# Films that contain sulfur and their computed band gap, electron affinity and ionisation energy

Here is what I got for 6 films that contain sulfur. The table lists their band gap, electron affinity and ionisation energy, all calculated with PBEsol+D3(BJ) in VASP 6.6.1. The crystal structures come from a prior PBEsol relaxation.

\begin{tabular}{lrrrrr}
\hline
crystal & crystal structure & film & band gap (eV) & electron affinity (eV) & ionisation energy (eV) \\
\hline
AgBi2S3Cl(010) & P2\_1/m & 9.9 Å & 1.141 & 4.1 & 5.23 \\
AgBiS2(11-20) & R-3m & 6.2 Å & 0.699 & 4.5 & 5.20 \\
BaSeS3(100) & P2\_1/m & 16.3 Å & 1.085 & 3.7 & 4.79 \\
Zn2TeS(11-20) & P3m1 & 8.1 Å & 1.993 & 3.5 & 5.49 \\
ZnS(11-20) & R3m & 7.6 Å & 2.628 & 3.5 & 6.15 \\
GeS2(110) & I-42d & 7.9 Å & 1.947 & 4.7 & 6.61 \\
\hline
\end{tabular}

The band gap ranges from 0.699 eV for AgBiS2(11-20) up to 2.628 eV for ZnS(11-20). I see a tendency for a larger band gap to come with a higher ionisation energy, with a few entries that don't follow it. One case that doesn't fit is BaSeS3(100) compared with AgBiS2(11-20). The band gap of BaSeS3(100) is 1.085 eV and that of AgBiS2(11-20) is 0.699 eV, but the ionisation energy of BaSeS3(100) (4.79 eV) is lower than the 5.20 eV of AgBiS2(11-20).